## Mean nearest-neighbour distance and density of states near the Fermi level of crystals of space group P6/mmm

Here are 9 crystals of space group P6/mmm together with their mean nearest-neighbour distance and density of states near the Fermi level. These values are calculated, not measured: the method is r2SCAN+SOC, and the program is the unnamed code.

| crystal | mean nearest-neighbour distance (Å) | DOS within 0.2 eV of the Fermi level (states/eV per atom) |
|---|---|---|
| ZrC2 | 2.067 | 0.292 |
| BaSi2 | 2.749 | 0.583 |
| LaRu2 | 2.702 | 0.990 |
| AgC6 | 1.701 | 0.119 |
| Al2Mo | 2.586 | 0.513 |
| Ta4Al3 | 2.641 | 0.709 |
| LaIr5 | 2.724 | 1.192 |
| ZrP2 | 2.541 | 0.544 |
| Nb4Al3 | 2.630 | 0.848 |

There is a clear tendency here: where the density of states near the Fermi level is higher, the mean nearest-neighbour distance is usually larger too. An exception appears with LaRu2 and BaSi2. Although LaRu2 has the higher density of states near the Fermi level (0.990 states/eV per atom against 0.583 states/eV per atom), its mean nearest-neighbour distance of 2.702 Å is smaller than the 2.749 Å of BaSi2.